Calculated Poisson's ratio, Young's modulus and Debye temperature for crystals of space group P4mm that contain oxygen

Below are the Poisson's ratio, Young's modulus and Debye temperature for 15 crystals of space group P4mm that contain oxygen. All values are my own calculations, done with MACE-MPA-0 in MACE 0.3.16.

\begin{tabular}{lrrr}
\hline
crystal & Poisson's ratio & Young's modulus (GPa) & elastic Debye temperature (K) \\
\hline
Th2PIO2 & 0.12 & 76.5 & 237.1 \\
Th2BiIO2 & 0.22 & 88.8 & 219.9 \\
BaSrHfSnO6 & 0.25 & 223.1 & 481.1 \\
BaCaTi2O6 & 0.25 & 121.5 & 450.5 \\
LaY7H8O8 & 0.25 & 167.1 & 524.9 \\
PbTiO3 & 0.26 & 104.8 & 331.7 \\
BaSrCuTeO2 & 0.27 & 80.8 & 278.9 \\
Th2SbIO2 & 0.28 & 152.3 & 297.2 \\
Th2AsIO2 & 0.29 & 127.2 & 279.1 \\
Ti2SnPb3O9 & 0.29 & 86.8 & 289.2 \\
TiNbPb2O6 & 0.30 & 69.0 & 255.1 \\
TiSnPb2O6 & 0.32 & 82.8 & 276.0 \\
CoBiSO2 & 0.32 & 69.0 & 257.5 \\
Mg2ZnCdO4 & 0.32 & 126.6 & 443.7 \\
FeBiSO2 & 0.35 & 104.5 & 319.1 \\
\hline
\end{tabular}

Sorting by Young's modulus roughly sorts by Debye temperature too, since higher Young's moduli tend to come with higher Debye temperatures. I note Th2BiIO2 against BaSrCuTeO2 as an exception: the Young's modulus is 88.8 GPa vs. 80.8 GPa, so the Young's modulus of Th2BiIO2 is higher, while its Debye temperature, 219.9 K, is lower than the 278.9 K I get for BaSrCuTeO2. Likewise, Th2SbIO2 does not follow the trend when set against BaCaTi2O6: with 152.3 GPa its Young's modulus is higher than the 121.5 GPa of BaCaTi2O6, and still its Debye temperature is lower (297.2 K vs. 450.5 K). Taking only the 3 crystals that contain barium, I get a mean Young's modulus of 141.8 GPa, against 104.6 GPa for all other entries.